# Computed maximum zone-centre phonon frequency without LO shift and Debye temperature for a set of crystals that contain zirconium

We calculated the maximum zone-centre phonon frequency without LO shift and Debye temperature of 15 crystals that contain zirconium with r2SCAN, using the unnamed code, and collect the results in the table below. These results do not indicate whether each crystal can be prepared, and some of the structures exist only on paper.

| crystal | structure | max. phonon at Γ, no LO shift (cm⁻¹) | elastic Debye temperature (K) |
|---|---|---|---|
| ZrN | rock salt | 487 | 677 |
| ZrHf3O8 | P2/m | 796 | 511 |
| ZrCoP2 | P4/nmm | 391 | 522 |
| Zr2N2O | I4/mmm | 753 | 399 |
| Zr2PC | P-3m1 | 512 | 469 |
| ZrTi2TaN4 | P4mm | 616 | 675 |
| ZrGeO4 | I-4m2 | 729 | 492 |
| Sr2ZrTiO6 | Amm2 | 775 | 525 |
| Zr2TaC2N | P-3m1 | 636 | 651 |
| ZrTiN | Pmn2_1 | 571 | 565 |
| ZrRu | CsCl type | 187 | 398 |
| Zr2HfTiN4 | I-4m2 | 541 | 652 |
| Ba2ZrSnO6 | P4/mmm | 711 | 527 |
| MgZr4ZnO10 | Amm2 | 718 | 489 |
| ZrTiPb2O6 | Cm | 718 | 316 |

With a Debye temperature of 677 K, ZrN stands at the upper end of the range, while ZrTiPb2O6, at 316 K, marks the lower end. The Debye temperature does not follow the maximum zone-centre phonon frequency without LO shift in any clear way across the table.

Although the maximum zone-centre phonon frequency without LO shift is almost identical for Ba2ZrSnO6 (711 cm⁻¹) and ZrTiPb2O6 (718 cm⁻¹), the Debye temperature differs markedly, at 527 K and 316 K, respectively. The 6 crystals that contain nitrogen have a mean Debye temperature of 603 K, compared with 472 K for the remaining crystals.